### Crystals of space group I-4m2: density, mean nearest-neighbour distance and Fermi velocity

This page gathers density, mean nearest-neighbour distance and Fermi velocity for 6 crystals of space group I-4m2. None of these numbers are measured. They come from PBE calculations run in Quantum ESPRESSO.

| crystal | density (g/cm³) | mean nearest-neighbour distance (Å) | mean Fermi velocity (×10⁵ m/s) |
|---|---|---|---|
| NbNiSi2 | 6.34 | 2.52 | 4.18 |
| GeSn | 6.66 | 2.89 | 12.12 |
| SiPb | 7.94 | 2.91 | 11.44 |
| TaAl2Ni | 8.23 | 2.69 | 3.24 |
| Fe2CoNi | 8.32 | 2.49 | 3.02 |
| AlSb | 5.24 | 2.85 | 11.35 |

On the whole, a higher Fermi velocity goes with a larger mean nearest-neighbour distance in this table. Expect some exceptions. Not every pair follows this. For NbNiSi2 the Fermi velocity is 4.18 ×10⁵ m/s and the mean nearest-neighbour distance is 2.52 Å. For TaAl2Ni they are 3.24 ×10⁵ m/s and 2.69 Å. So the higher Fermi velocity here comes with the smaller mean nearest-neighbour distance. Among these crystals, SiPb has the largest mean nearest-neighbour distance (2.91 Å) and Fe2CoNi the smallest (2.49 Å).